Calculations with r2SCAN in the unnamed code gave the band gap and volume per atom shown below for 9 crystals of four elements. The mean atomic mass is given for reference. It comes from the formula, not from the calculations.

```
crystal      structure  band gap (eV)  volume per atom (Å³)  mean atomic mass (u)
Cd2SiSnO6           R3            2.3                 11.62                    47
LiAgB2Se4          I-4            2.3                 18.49                    57
Sc2AlGa3As6       P31m            1.2                 24.82                    65
LaAgSO            P3m1            0.3                 22.15                    74
Ni4PtRuSi6       I-42m            0.0                 13.43                    58
Y4CdAgHg2         R-3m            0.0                 25.11                   122
Ba3Ti2TaO9      P4/mmm            0.0                 13.16                    56
PdPt3Si2Ge2         Pm            0.0                 15.69                   112
ZnAu2GeTe4         I-4            0.0                 29.90                   130
```

Most crystals with a higher mean atomic mass also show a larger volume per atom. The tendency does not hold for PdPt3Si2Ge2 and Sc2AlGa3As6. Although PdPt3Si2Ge2 has the higher mean atomic mass, 112 u against 65 u, its volume per atom of 15.69 Å³ is smaller than the 24.82 Å³ of Sc2AlGa3As6. ZnAu2GeTe4 has the largest volume per atom in the table, 29.90 Å³, and Cd2SiSnO6 the smallest, 11.62 Å³.

These calculations do not show whether all of these crystals can be made. Some exist only on paper.